For 9 crystals of the CdI2 type, the band gap, lattice parameter c and mean nearest-neighbour distance were calculated with SCAN+rVV10 using VASP 6.6.1. The results are collected in the following table. The column for mean atomic mass is computed from the formula of each crystal and is independent of the method used.

| crystal | band gap (eV) | c (Å) | mean atomic mass (u) | mean nearest-neighbour distance (Å) |
|---|---|---|---|---|
| VTe2 | 0.0 | 6.4894 | 102 | 2.7033 |
| PtO2 | 1.7 | 4.0332 | 76 | 2.0251 |
| CrTe2 | 0.0 | 6.1439 | 102 | 2.6879 |
| NiO2 | 1.4 | 4.3810 | 30 | 1.8584 |
| SnS2 | 1.7 | 5.9599 | 61 | 2.5691 |
| Te2C | 0.0 | 6.5328 | 89 | 2.4672 |
| PdO2 | 1.2 | 4.1387 | 46 | 2.0079 |
| PtS2 | 1.1 | 5.2533 | 86 | 2.3721 |
| CoCl2 | 1.9 | 5.6913 | 43 | 2.4279 |

No crystal in the table exceeds the mean nearest-neighbour distance of VTe2, which is 2.7033 Å, and none falls below that of NiO2, which is 1.8584 Å. As a rule, the crystals whose mean nearest-neighbour distance is larger are also those whose lattice parameter c is larger. The tendency is not without exceptions. The tendency does not hold for PtO2 and NiO2: with 2.0251 Å the mean nearest-neighbour distance of PtO2 is larger than the 1.8584 Å of NiO2, while the lattice parameter c of PtO2, 4.0332 Å, is smaller than that of NiO2, 4.3810 Å. Descending one group of the periodic table gives the series NiO2 1.8584 Å, PdO2 2.0079 Å, PtO2 2.0251 Å. The mean nearest-neighbour distance increases steadily along it.